For 9 antimony-doped crystals, the distance to the site's neighbours and change in volume per atom were calculated with PBEsol using VASP, and the values are given below.

| crystal | crystal structure | defect | mean distance to neighbours (Å) | change in volume (%) |
|---|---|---|---|---|
| MgZnGe2O6 | R3 | Sb-doped, cell of 40 atoms | 2.07 | 3.23 |
| K2Se3 | Cc | Sb-doped, cell of 30 atoms | 2.59 | 1.69 |
| Pt2Si | I4/mmm | Sb-doped, cell of 24 atoms | 2.63 | 3.42 |
| Si3Ge3N8 | Imm2 | Sb-doped, cell of 28 atoms | 2.07 | 3.63 |
| GeTe | R3m | Sb-doped, cell of 32 atoms | 2.90 | −1.36 |
| Cd3TeSe2 | P3m1 | Sb-doped, cell of 24 atoms | 2.75 | −0.33 |
| Mg2HfSiO6 | R3 | Sb-doped, cell of 40 atoms | 2.13 | 0.58 |
| Cd3TeSeS | P3m1 | Sb-doped, −1.5% biaxial strain in the (0001) plane, cell of 24 atoms | 2.74 | 0.47 |
| Nb3Ga | Pm-3n | Sb-doped, cell of 32 atoms | 2.92 | 1.02 |

The change in volume per atom ranges from −1.36 % for Sb-doped GeTe to 3.63 % for Sb-doped Si3Ge3N8. Where the change in volume per atom is larger, the distance to the site's neighbours is mostly smaller. One exception is given by Sb-doped Pt2Si, whose change in volume per atom (3.42 %) is larger than that of Sb-doped Mg2HfSiO6 (0.58 %) while its distance to the site's neighbours (2.63 Å) is larger than that of Sb-doped Mg2HfSiO6 (2.13 Å).